The table lists mean nearest-neighbour distance and elastic constant C44 for 8 crystals that contain sulfur, calculated with MACE-MPA-0+D3(BJ) in MACE.

| crystal | mean nearest-neighbour distance (Å) | C44 (GPa) |
|---|---|---|
| ZnBe3Te3S (R3m) | 2.300 | 32 |
| Ga8Te3Se3S2 (P3m1) | 2.471 | 14 |
| MgZn4S5 (R3m) | 2.336 | 21 |
| SI2 (rutile) | 2.680 | 2 |
| Sn2SeS3 (P3m1) | 2.602 | 10 |
| PtSnS4 (P3m1) | 2.481 | 8 |
| SiS2 (P4_2/nmc) | 2.154 | 12 |
| WMo3TeS7 (P3m1) | 2.437 | 10 |

There is a tendency for the elastic constant C44 to be lower in crystals whose mean nearest-neighbour distance is larger. An exception appears with MgZn4S5 (mean nearest-neighbour distance 2.336 Å, elastic constant C44 21 GPa) and SiS2 (mean nearest-neighbour distance 2.154 Å, elastic constant C44 12 GPa): the crystal with the larger mean nearest-neighbour distance, MgZn4S5, has the higher elastic constant C44. For the 3 crystals that contain tellurium, the mean elastic constant C44 is 19 GPa. For all other crystals it is 11 GPa.